The table below gives calculated density and mean nearest-neighbour distance for 17 crystals that contain aluminium, obtained with MACE-MPA-0 as implemented in MACE. Mean atomic mass depends only on the formula, so it is listed as given rather than computed. Please bear in mind that some of these crystals exist only on paper, and calculations like these do not show which can be made.

\begin{tabular}{lrrrr}
\hline
crystal & structure & density (g/cm³) & mean atomic mass (u) & mean nearest-neighbour distance (Å) \\
\hline
ScAl3C3 & P6\_3/mmc & 3.3 & 23.1 & 2.07 \\
Be2AlGa3O8 & Pm & 4.0 & 27.3 & 1.74 \\
NbAlO4 & I4\_1/a & 5.0 & 30.6 & 1.84 \\
GaAlN2 & Pna2\_1 & 4.6 & 31.2 & 1.92 \\
Al3CuP2S2 & P-4m2 & 2.8 & 33.8 & 2.34 \\
Sc2Al2GaInN6 & C2 & 5.4 & 34.4 & 2.10 \\
Y3Ti2AlO9 & P-3m1 & 5.2 & 35.6 & 2.04 \\
Y2Sc2AlInN6 & P2/m & 5.5 & 41.1 & 2.27 \\
Al3CoNi2 & P-3m1 & 6.0 & 42.9 & 2.48 \\
AlGaIn2N4 & I-4 & 6.0 & 47.8 & 1.98 \\
Al3InAs2P2 & Pmm2 & 3.6 & 50.9 & 2.44 \\
AlCu5 & P2/m & 7.7 & 57.5 & 2.55 \\
Ti2MnAl2FePd2 & P-4m2 & 7.1 & 59.2 & 2.61 \\
NbAl & R-3m & 5.7 & 59.9 & 2.91 \\
AlMo & Cmmm & 6.7 & 61.5 & 2.70 \\
LiAl2Ir & Heusler & 7.7 & 63.3 & 2.61 \\
CeAlNi4 & Cmmm & 7.8 & 67.0 & 2.50 \\
\hline
\end{tabular}

Sorting the table by mean atomic mass shows that the mean nearest-neighbour distance is mostly larger where the mean atomic mass is higher, though not in every case. One counter-example is AlGaIn2N4, whose mean atomic mass of 47.8 u is higher than the 33.8 u of Al3CuP2S2. Even so, its mean nearest-neighbour distance is smaller, at 1.98 Å compared with 2.34 Å. At 2.91 Å, the mean nearest-neighbour distance of NbAl is the largest in the table, whereas that of Be2AlGa3O8, at 1.74 Å, is the smallest.